# Table of elastic constant C44, mean nearest-neighbour distance and longitudinal speed of sound for crystals that contain tungsten

This page collects calculated elastic constant C44, mean nearest-neighbour distance and longitudinal speed of sound for 12 crystals that contain tungsten. The calculations were carried out in MACE at the MACE-MPA-0 level.

```json
[
  {"crystal": "CrWMo2N4", "structure": "P3m1", "C44 (GPa)": 184.1, "mean nearest-neighbour distance (Å)": 2.13, "longitudinal speed of sound (km/s)": 7.959},
  {"crystal": "WMoN2", "structure": "P-3m1", "C44 (GPa)": 211.2, "mean nearest-neighbour distance (Å)": 2.17, "longitudinal speed of sound (km/s)": 7.623},
  {"crystal": "ReW2O9", "structure": "P-3m1", "C44 (GPa)": 183.7, "mean nearest-neighbour distance (Å)": 1.91, "longitudinal speed of sound (km/s)": 7.178},
  {"crystal": "NbAl10W", "structure": "P312", "C44 (GPa)": 80.0, "mean nearest-neighbour distance (Å)": 2.74, "longitudinal speed of sound (km/s)": 7.120},
  {"crystal": "WO3", "structure": "P6/mmm", "C44 (GPa)": 49.6, "mean nearest-neighbour distance (Å)": 1.93, "longitudinal speed of sound (km/s)": 6.916},
  {"crystal": "V2W", "structure": "cubic Laves", "C44 (GPa)": 107.6, "mean nearest-neighbour distance (Å)": 2.62, "longitudinal speed of sound (km/s)": 5.666},
  {"crystal": "Ta2Co9W", "structure": "R3m", "C44 (GPa)": 98.1, "mean nearest-neighbour distance (Å)": 2.49, "longitudinal speed of sound (km/s)": 5.638},
  {"crystal": "TiW2", "structure": "CdI2 type", "C44 (GPa)": 111.7, "mean nearest-neighbour distance (Å)": 2.73, "longitudinal speed of sound (km/s)": 5.164},
  {"crystal": "CrWN", "structure": "P4/nmm", "C44 (GPa)": 45.1, "mean nearest-neighbour distance (Å)": 2.00, "longitudinal speed of sound (km/s)": 5.134},
  {"crystal": "Cu5W", "structure": "P6_322", "C44 (GPa)": 40.3, "mean nearest-neighbour distance (Å)": 2.59, "longitudinal speed of sound (km/s)": 4.787},
  {"crystal": "ZrWSiC", "structure": "R3m", "C44 (GPa)": 60.1, "mean nearest-neighbour distance (Å)": 2.29, "longitudinal speed of sound (km/s)": 4.728},
  {"crystal": "TaWSiC", "structure": "R3m", "C44 (GPa)": 39.7, "mean nearest-neighbour distance (Å)": 2.25, "longitudinal speed of sound (km/s)": 4.379}
]
```

- Crystals with a higher elastic constant C44 tend to have a higher longitudinal speed of sound as well.
- TiW2 and NbAl10W go against this. Although the elastic constant C44 of TiW2 (111.7 GPa) is higher than that of NbAl10W (80.0 GPa), a lower longitudinal speed of sound is obtained for TiW2: 5.164 km/s against 7.120 km/s.
- Among the listed crystals, 3 contain nitrogen. Their mean longitudinal speed of sound is 6.905 km/s, against 5.731 km/s for the others.
- The longitudinal speed of sound of CrWMo2N4, 7.959 km/s, is the highest value in the table. At the other end, 4.379 km/s is obtained for TaWSiC.